For 6 crystals of space group I-4m2 I have computed the density and volume per atom with PBEsol+U, using SIESTA 5.4.2. The results are collected in the table below. The mean atomic mass in the table is not a result of the calculations. It follows directly from the chemical formula.

| crystal | mean atomic mass (u) | density (g/cm³) | volume per atom (Å³) |
|---|---|---|---|
| BaSrCu4O4 | 54 | 5.87 | 15.357 |
| ZrHfO4 | 56 | 6.56 | 14.069 |
| ZrTiO4 | 34 | 4.34 | 12.945 |
| HfTiO4 | 48 | 6.31 | 12.745 |
| ZrGeO4 | 38 | 4.96 | 12.704 |
| LiLaV2O7 | 33 | 4.63 | 11.720 |

The density ranges from 4.34 g/cm³ for ZrTiO4 to 6.56 g/cm³ for ZrHfO4. I find that density and mean atomic mass tend to rise together: where the density is higher, the mean atomic mass is usually higher as well. I note an exception in HfTiO4 and BaSrCu4O4. Although HfTiO4 has a higher density (6.31 g/cm³) than BaSrCu4O4 (5.87 g/cm³), its mean atomic mass of 48 u is lower than the 54 u found for BaSrCu4O4. Although its atoms are heavier, BaSrCu4O4 is the less dense of the two because they take up more room, with a volume per atom of 15.357 Å³ against 12.745 Å³ for HfTiO4.